Calculations with PBEsol in the unnamed code gave the minimum direct gap and electron affinity of 12 films with (001) faces that contain oxygen, which are listed in the table.

| crystal | crystal structure | film | minimum direct gap (eV) | electron affinity (eV) |
|---|---|---|---|---|
| Ge2SnO6(001) | C2/c | 7.9 Å | 1.17 | 6.17 |
| SnO2(001) | rutile | 6.4 Å | 0.87 | 6.06 |
| Zn2Sn2SO5(001) | – | 12 Å, S at the surface | 0.30 | 5.71 |
| Ti3Se2O4(001) | – | 7 Å, Se at the surface | 0.62 | 5.57 |
| La5Bi5Se2O18(001) | – | 10 Å, Se at the surface | 0.16 | 5.51 |
| TiO2(001) | I4_1/amd | 9.6 Å | 1.83 | 4.77 |
| SiGeN2O(001) | P2_1 | 4.8 Å | 2.80 | 4.07 |
| TaInO4(001) | P2/c | 10.3 Å | 2.76 | 4.01 |
| LiNbO3(001) | C2/c | 9.8 Å | 2.80 | 3.47 |
| HfO2(001) | rutile | 8.0 Å | 3.27 | 2.01 |
| Na2Be2O3(001) | P2_1/c | 4.9 Å | 3.10 | 1.75 |
| BaO(001) | rock salt | 13.7 Å | 2.07 | 1.12 |

The largest minimum direct gap in the table belonged to HfO2(001) (3.27 eV), the smallest to La5Bi5Se2O18(001) (0.16 eV). A larger minimum direct gap tended to go with a smaller electron affinity in this table. Ge2SnO6(001) and La5Bi5Se2O18(001) did not fit this. The minimum direct gap of Ge2SnO6(001) was larger (1.17 eV against 0.16 eV), but its electron affinity, 6.17 eV, was larger than the 5.51 eV of La5Bi5Se2O18(001). SiGeN2O(001) compared with BaO(001) is an exception too. Although the minimum direct gap of SiGeN2O(001) is larger (2.80 eV against 2.07 eV), its electron affinity is larger: 4.07 eV against 1.12 eV. Of the crystals in the table, 3 contain tin. Their mean minimum direct gap was 0.78 eV, against 2.16 eV for the others.